### Band gaps of crystals of space group Fm-3m that contain antimony

The table lists the band gaps of 6 crystals of space group Fm-3m that contain antimony, calculated with rSCAN in VASP. The geometries used here were relaxed with r2SCAN beforehand. Mean atomic mass is fixed by the formula and is not a result of the calculations.

| crystal | mean atomic mass (u) | band gap (eV) |
|---|---|---|
| Rb2NaSbCl6 | 53 | 3.40 |
| Rb2CuSbCl6 | 57 | 0.86 |
| Ni7Sb | 67 | 0.00 |
| ScPb2SbO6 | 68 | 3.23 |
| Pd7Sb | 108 | 0.00 |
| Pt7Sb | 186 | 0.00 |

Band gap and mean atomic mass mostly run opposite: a larger band gap usually comes with a lower mean atomic mass. Compare ScPb2SbO6 and Rb2CuSbCl6: the band gap of ScPb2SbO6 is larger (3.23 eV against 0.86 eV), but its mean atomic mass is higher (68 u against 57 u).